We compute the formation energy and bulk modulus of 13 crystals of space group Cm that contain carbon with MACE-MPA-0, using MACE 0.3.16, and collect the results in the table below.

| crystal | formation energy (eV/atom) | bulk modulus (GPa) |
|---|---|---|
| Si3Ge2Sn3C4 | 0.4421 | 98.9 |
| In6Te2C3S | 0.4097 | 33.2 |
| Si8GeSn2C5 | 0.4003 | 87.2 |
| Si4Ge5C3 | 0.2952 | 101.8 |
| Si5GeSnC3 | 0.1573 | 115.3 |
| Ge2B12C | 0.1449 | 130.2 |
| Al8Si3C3 | 0.0735 | 100.8 |
| Ta3Nb4VC8 | −0.2110 | 305.2 |
| Ta3Nb2C5 | −0.2361 | 311.6 |
| Hf2Ta3C5 | −0.2582 | 237.8 |
| Ta3Nb4VC6N2 | −0.3889 | 294.7 |
| Zr3W3C5 | −0.5038 | 245.5 |
| TaVCN | −0.5754 | 301.0 |

The highest formation energy belongs to Si3Ge2Sn3C4 (0.4421 eV/atom) and the lowest formation energy to TaVCN (−0.5754 eV/atom). A higher bulk modulus mostly goes with a lower formation energy in this set. Ta3Nb4VC8 and Zr3W3C5 illustrate a departure: the bulk modulus is 305.2 GPa for Ta3Nb4VC8 and 245.5 GPa for Zr3W3C5, but the formation energy of Ta3Nb4VC8 (−0.2110 eV/atom) is higher than that of Zr3W3C5 (−0.5038 eV/atom). We split the table into the 5 crystals that contain tantalum and the others. Their mean formation energy is −0.3339 eV/atom and 0.1774 eV/atom, respectively.

Such calculations cannot tell whether each crystal is accessible in practice. Some of the structures exist only on paper.